# Crystals that contain magnesium: density and mean nearest-neighbour distance

The table lists the density and mean nearest-neighbour distance of 13 crystals that contain magnesium, calculated with MACE-MPA-0+D3(BJ) in MACE 0.3.16. The mean atomic mass is not a result of the calculations. It follows directly from the chemical formula.

```
crystal      structure  mean atomic mass (u)  density (g/cm³)  mean nearest-neighbour distance (Å)
Mg3ZnSi4P8          P1                    31            2.568                                2.296
MgCO3             R-3c                    17            2.964                                1.459
Mg2SeS          P4/mmm                    40            3.586                                2.643
Mg2Al3GaO8          Cm                    23            3.831                                1.907
Mg3Cd3TeS5        P3m1                    58            3.836                                2.501
MgBr2        CdI2 type                    61            3.893                                2.673
Mg4CdTe4S         Imm2                    75            4.003                                2.657
MgZnO2          Pmn2_1                    30            4.218                                1.973
MgCdSe2           P3m1                    74            4.439                                2.595
Mg5CdO6           C2/m                    27            4.551                                2.092
MgGa2SiO6        P-6m2                    29            4.655                                1.848
Mg3Zn2Hg3S8       C2/m                    66            5.497                                2.411
MgCdSn2O4           Pm                    55            5.595                                2.090
```

A larger mean nearest-neighbour distance usually goes together with a higher mean atomic mass in this table. One exception is Mg2SeS. Its mean nearest-neighbour distance is larger than that of Mg3Zn2Hg3S8 (2.643 Å against 2.411 Å), but its mean atomic mass, 40 u, is lower than that of Mg3Zn2Hg3S8, 66 u. Of all crystals in the table, MgBr2 has the largest mean nearest-neighbour distance, at 2.673 Å. MgCO3 has the smallest, at 1.459 Å.